The values of volume per atom, minimum direct gap and formation energy shown here for 8 crystals that contain oxygen come from PBEsol+D3 calculations carried out in SIESTA 5.4.2. The mean atomic mass was worked out from the formula of each crystal, not from the calculations.

```
crystal    structure  volume per atom (Å³)  minimum direct gap (eV)  formation energy (eV/atom)  mean atomic mass (u)
SiO2        I4_1/amd                   8.6                    6.702                      -2.851                 20.03
NaClO3        P2_1/m                  13.1                    4.749                      -0.942                 21.29
MgGaInO4         R3m                  11.8                    2.114                      -2.164                 38.98
Na2Li2I2O     I4/mmm                  21.0                    3.396                      -1.644                 47.09
SnO2          P6_422                  22.4                    1.685                      -1.092                 50.24
KLaSn2O6      P4/mmm                  13.6                    1.519                      -2.346                 51.14
K2Li2I2O      I4/mmm                  27.3                    2.848                      -1.637                 51.70
MgSn3O4         Amm2                  16.9                    1.760                      -1.618                 55.55
```

On the whole, crystals with a higher mean atomic mass also have a larger volume per atom, though the trend is not strict. Comparing KLaSn2O6 and Na2Li2I2O shows an exception. The mean atomic mass is higher for KLaSn2O6 (51.14 u) than for Na2Li2I2O (47.09 u). The volume per atom, however, is smaller for KLaSn2O6 (13.6 Å³) than for Na2Li2I2O (21.0 Å³). The mean atomic mass of SnO2 and of KLaSn2O6 is nearly identical, at 50.24 u and 51.14 u, yet the volume per atom is 22.4 Å³ for SnO2 and 13.6 Å³ for KLaSn2O6.